Using VASP, I obtained the density, minimum direct gap and mean nearest-neighbour distance of 12 crystals that contain sulfur at the PBE0 level. These calculated values are listed in the table. Unlike the other columns, the mean atomic mass is not a result of the calculations but is fixed by the formula.

```
crystal	structure	density (g/cm³)	minimum direct gap (eV)	mean atomic mass (u)	mean nearest-neighbour distance (Å)
MgS	wurtzite	2.070	5.222	28.18	2.447
LiMg2GaS4	I-42m	2.460	5.068	31.69	2.346
Mg2AlCuS4	I-42m	2.690	4.186	33.42	2.320
Mg2ScCuS4	I-42m	2.696	4.156	35.67	2.399
Mg2GaAgS4	I-42m	3.323	4.024	44.31	2.360
Mg2InCuS4	I-42m	3.335	3.163	44.40	2.398
ZnS	wurtzite	4.064	4.042	48.72	2.346
Mg2GaAuS4	I-42m	4.211	3.319	55.44	2.354
CdS	wurtzite	4.704	2.844	72.23	2.547
MgSnPbS3	P3m1	5.402	1.541	74.40	2.790
HgS	wurtzite	7.418	1.066	116.33	2.563
HgPbS2	P-4m2	6.395	2.329	117.98	2.654
```

I find the largest minimum direct gap for MgS (5.222 eV) and the smallest minimum direct gap for HgS (1.066 eV). The minimum direct gap and the density broadly run against each other in this table. A larger minimum direct gap usually comes with a lower density. This does not hold for ZnS and Mg2GaAgS4. Although ZnS has the larger minimum direct gap (4.042 eV against 4.024 eV), its density (4.064 g/cm³) is higher than that of Mg2GaAgS4 (3.323 g/cm³). Along ZnS 4.042 eV, CdS 2.844 eV, HgS 1.066 eV, where one element descends its group, each step brings a drop in the minimum direct gap.